Using GPAW 26.7.0 at the WC level, we obtained the formation energy and density of 11 crystals that contain tellurium, as listed below.

```
crystal             formation energy (eV/atom)  density (g/cm³)
OsTeSe (Pmn2_1)                         -0.154             10.7
FeTeSe (Pmn2_1)                         -0.350              8.0
Ag4TeSe5 (I4/m)                         -0.053              7.5
HgZnTe2 (P6_3mc)                        -0.255              7.0
Zn2HgTe2Se (I-4m2)                      -0.368              6.6
MgHgTeSe (P3m1)                         -0.616              5.9
CdTe (wurtzite)                         -0.375              5.9
Cd2TeSe (P-4m2)                         -0.456              5.8
BaSnTe2 (R-3m)                          -0.967              5.8
LiAl3Ag2Te6 (P31m)                      -0.342              5.7
Ga2TeS2 (I4_1md)                        -0.563              4.3
```

Among the crystals listed, the highest formation energy is found for Ag4TeSe5, at -0.053 eV/atom, while BaSnTe2 has the lowest, at -0.967 eV/atom. Across the table, density and formation energy broadly rise together. Exceptions do occur. MgHgTeSe has a higher density than LiAl3Ag2Te6 (5.9 g/cm³ against 5.7 g/cm³), yet its formation energy is lower (-0.616 eV/atom against -0.342 eV/atom). For BaSnTe2 and LiAl3Ag2Te6, the density is nearly identical (5.8 g/cm³, 5.7 g/cm³), while the formation energy differs clearly (-0.967 eV/atom, -0.342 eV/atom).